# Point defects in crystals that contain oxygen compared by gap between filled and empty levels and maximum atomic spin moment

The table lists the gap between filled and empty levels and maximum atomic spin moment of 8 point defects in crystals that contain oxygen, calculated with HISS in the unnamed code. The structures were relaxed beforehand with HSE06.

\begin{tabular}{lrrrr}
\hline
crystal & crystal structure & defect & gap between filled and empty levels (eV) & max. spin moment of an atom (μB) \\
\hline
HfO2 & Pca2\_1 & 6.25\% H & 1.3 & 0.087 \\
Si2N2O & Cmc2\_1 & Au-doped, cell of 40 atoms & 2.3 & 0.332 \\
AlCuO2 & P6\_3/mmc & Se-doped, cell of 32 atoms & 1.7 & 0.374 \\
Y2Si2O7 & P2\_1/m & B-doped, cell of 44 atoms & 3.3 & 0.396 \\
SrCa4O5 & C2/m & P-doped, cell of 30 atoms & 1.9 & 0.584 \\
AuPO4 & C2/c & Sn-doped, cell of 36 atoms & 3.3 & 0.584 \\
BaMoO4 & I4\_1/a & Ti-doped, cell of 24 atoms & 3.3 & 0.814 \\
ZrO2 & P2\_1/c & Mn-doped, cell of 24 atoms & 4.0 & 2.825 \\
\hline
\end{tabular}

The gap between filled and empty levels ranges from 1.3 eV for HfO2 with 6.25% H to 4.0 eV for Mn-doped ZrO2. The maximum atomic spin moment tends to be larger where the gap between filled and empty levels is larger. B-doped Y2Si2O7 runs against this: its gap between filled and empty levels is larger than that of P-doped SrCa4O5 (3.3 eV against 1.9 eV), but its maximum atomic spin moment is smaller (0.396 μB against 0.584 μB).